We calculated mean nearest-neighbour distance and minimum direct gap for 14 sheets that contain selenium. The method was r2SCAN+D3(BJ), and the program was VASP.

```
crystal              form  mean nearest-neighbour distance (Å)  minimum direct gap (eV)
Sb4Te4SeS        2 layers                               2.8733                     0.47
Hf2TiSe3S3   single layer                               2.5245                     0.53
TiPtTe2Se2       2 layers                               2.5694                     0.70
InSbSe3          2 layers                               2.7592                     0.95
HfSnSe2S2        2 layers                               2.5973                     1.09
InBiTe2Se    single layer                               2.9522                     1.18
Ga2InTeSe2       2 layers                               2.5305                     1.41
MoSe2            3 layers                               2.5345                     1.52
ScAlSe3      single layer                               2.4465                     1.59
W3TeSe2S3    single layer                               2.4743                     1.74
GeAsSe           3 layers                               2.3913                     2.09
Ga3In3Se4S2  single layer                               2.4721                     2.22
Ga3InSe4     single layer                               2.4751                     2.35
TeSeO6       single layer                               1.8338                     3.43
```

TeSeO6 has the largest minimum direct gap in the table, at 3.43 eV. Sb4Te4SeS has the smallest, at 0.47 eV. As a tendency, a larger mean nearest-neighbour distance goes with a smaller minimum direct gap. InBiTe2Se and Hf2TiSe3S3 go against the tendency. The mean nearest-neighbour distance is larger for InBiTe2Se, at 2.9522 Å against 2.5245 Å. Its minimum direct gap is still larger, at 1.18 eV against 0.53 eV.